Results: formation energy, maximum zone-centre phonon frequency without LO shift and minimum optical phonon frequency for crystals of space group P4/mmm

Below are the formation energy, maximum zone-centre phonon frequency without LO shift and minimum optical phonon frequency for 14 crystals of space group P4/mmm. All values are my own calculations, done with SevenNet-l3i5+D3(BJ) in SevenNet.

| crystal | formation energy (eV/atom) | max. phonon at Γ, no LO shift (cm⁻¹) | min. optical phonon at Γ (cm⁻¹) |
|---|---|---|---|
| La2ScAlO6 | -3.4138 | 753.0 | -101.3 |
| La2YAlO6 | -3.1543 | 839.5 | -266.9 |
| K2CdI2F2 | -1.9891 | 278.8 | 38.9 |
| Ca2ZrHfO6 | -3.2282 | 812.0 | -162.9 |
| NaTa3Zn2O10 | -2.1148 | 904.3 | -125.1 |
| K2CaH2Cl2 | -1.3608 | 1206.6 | -42.2 |
| HfTiPb2O6 | -2.4696 | 745.2 | -210.3 |
| Ca2TaAlO6 | -3.0811 | 814.9 | -64.9 |
| Sr2ScTaO6 | -3.2273 | 790.8 | -52.5 |
| CsN3 | -0.2823 | 2201.4 | 75.1 |
| Ca2TiSnO6 | -2.6707 | 813.8 | -155.9 |
| BaCaSn2O6 | -2.2523 | 776.7 | -122.1 |
| Cs2CaH2Cl2 | -1.3636 | 739.7 | 33.0 |
| Rb2CaH2Cl2 | -1.3538 | 979.2 | 38.4 |

CsN3 has the highest formation energy in the table, -0.2823 eV/atom, and La2ScAlO6 has the lowest formation energy, -3.4138 eV/atom. On the whole, the formation energy is higher where the minimum optical phonon frequency is higher. La2ScAlO6 and HfTiPb2O6 go against this. La2ScAlO6 has the higher minimum optical phonon frequency of the two, -101.3 cm⁻¹ compared with -210.3 cm⁻¹, but its formation energy, -3.4138 eV/atom, is lower than the -2.4696 eV/atom of HfTiPb2O6. I see the same break in the pattern for Sr2ScTaO6 compared with NaTa3Zn2O10. Sr2ScTaO6 has a higher minimum optical phonon frequency, -52.5 cm⁻¹ to -125.1 cm⁻¹, while its formation energy (-3.2273 eV/atom) is lower than that of NaTa3Zn2O10 (-2.1148 eV/atom). Going down the group in the series K2CaH2Cl2 -1.3608 eV/atom, Rb2CaH2Cl2 -1.3538 eV/atom, Cs2CaH2Cl2 -1.3636 eV/atom, the formation energy neither rises nor falls all the way. Averaged over the 9 crystals that contain oxygen, the formation energy is -2.8458 eV/atom. For the rest it is -1.2699 eV/atom.

For the phonons I wrote imaginary frequencies as negative values. If a structure has even one of these, it is not stable in the form given. Some of these crystals exist only on paper, and calculations of this kind cannot show which of them can be made.